### Table of calculated formation energy and mean nearest-neighbour distance: crystals of four elements

The table lists the formation energy and mean nearest-neighbour distance of 15 crystals of four elements, calculated with LDA in SIESTA 5.4.2. The formula alone fixes the mean atomic mass, so this column is not a calculated result.

```
crystal       structure  mean atomic mass (u)  formation energy (eV/atom)  mean nearest-neighbour distance (Å)
Ba2ScTaO6         Fm-3m                  59.7                       -3.74                               2.1684
TiTaSn2O6          Pmm2                  56.2                       -2.59                               2.0355
SrAlS2F          P4/mmm                  39.5                       -2.38                               2.3181
Cs2CdHgCl6        Fm-3m                  79.2                       -1.64                               2.7902
Cs2SnI5Br          I4mm                 122.1                       -1.60                               3.0464
Mg2GaAuS4         I-42m                  55.4                       -0.99                               2.3433
Al4NiPtRu2         R-3m                  70.5                       -0.81                               2.4947
TiSnSe3S             Cm                  72.6                       -0.79                               2.5336
Ti3V3Al2C4        P-3m1                  33.2                       -0.77                               2.1446
ScAuTeS             R3m                 100.4                       -0.74                               2.4898
Ti3Al2W3C4        P-3m1                  66.4                       -0.58                               2.2039
Zn2Cd4Te3Se3       P3m1                 100.0                       -0.33                               2.5720
CuAg2PS4            I-4                  54.8                       -0.31                               2.2032
CoRuSiGe           P4mm                  65.2                       -0.25                               2.3526
BaNaInP2          P-4m2                  67.4                       -0.23                               2.9424
```

The largest mean nearest-neighbour distance belongs to Cs2SnI5Br (3.0464 Å), the smallest to TiTaSn2O6 (2.0355 Å). Crystals with a larger mean nearest-neighbour distance mostly have a higher mean atomic mass as well. Counter to this tendency, the mean atomic mass of BaNaInP2 (67.4 u) is lower than that of ScAuTeS (100.4 u), even though the mean nearest-neighbour distance of BaNaInP2 is larger (2.9424 Å vs 2.4898 Å).